### Calculated lattice parameter a and density of states near the Fermi level across crystals with the zinc-blende structure that contain nitrogen

Below are calculated lattice parameter a and density of states near the Fermi level for 6 crystals with the zinc-blende structure that contain nitrogen. The calculations used PBE and ran in GPAW. One column needs no calculation. The mean atomic mass comes straight from the formula.

```
crystal  a (Å)  mean atomic mass (u)  DOS within 0.2 eV of the Fermi level (states/eV per atom)
TaN      4.761                  97.5                                                        0.7
HfN      4.924                  96.2                                                        0.3
MoN      4.641                  55.0                                                        1.1
NbN      4.753                  53.5                                                        0.7
CoN      4.262                  36.5                                                        0.8
FeN      4.252                  34.9                                                        0.7
```

The lattice parameter a ranges from 4.252 Å for FeN up to 4.924 Å for HfN. As a rule, the lattice parameter a goes up with the mean atomic mass. It is a tendency, not a law. Not every crystal fits. TaN has a higher mean atomic mass than HfN, 97.5 u against 96.2 u. Yet its lattice parameter a is smaller, 4.761 Å against 4.924 Å.